For 14 crystals that contain yttrium, we calculated the band gap and effective electron mass with LDA as implemented in CP2K 2026.2. All structures were first relaxed with PBE, a method other than the one used here.

| crystal | structure | band gap (eV) | electron mass (mₑ) |
|---|---|---|---|
| YScSi2O7 | C2 | 4.459 | 1.92 |
| LaYCdO4 | I4mm | 0.628 | 0.62 |
| LaYZnO4 | I4mm | 0.543 | 0.52 |
| LaYGa2O6 | R32 | 3.303 | 0.49 |
| La3YO6 | R-3 | 3.783 | 0.48 |
| YAlO3 | R32 | 3.959 | 0.46 |
| YSc2N3 | Cmcm | 0.417 | 0.34 |
| Y4AlInN6 | Pmmn | 0.799 | 0.31 |
| Y3Sc2InN6 | Cm | 0.547 | 0.31 |
| YSc2GaN4 | I4/mmm | 0.447 | 0.29 |
| Y2Al3In3N8 | Cmm2 | 1.055 | 0.23 |
| Y2AlIn2N5 | Imm2 | 1.296 | 0.20 |
| YScIn2N4 | Fmmm | 1.102 | 0.19 |
| YAl3In4N8 | Cm | 0.886 | 0.15 |

The data give no clear sign that the effective electron mass depends on the band gap.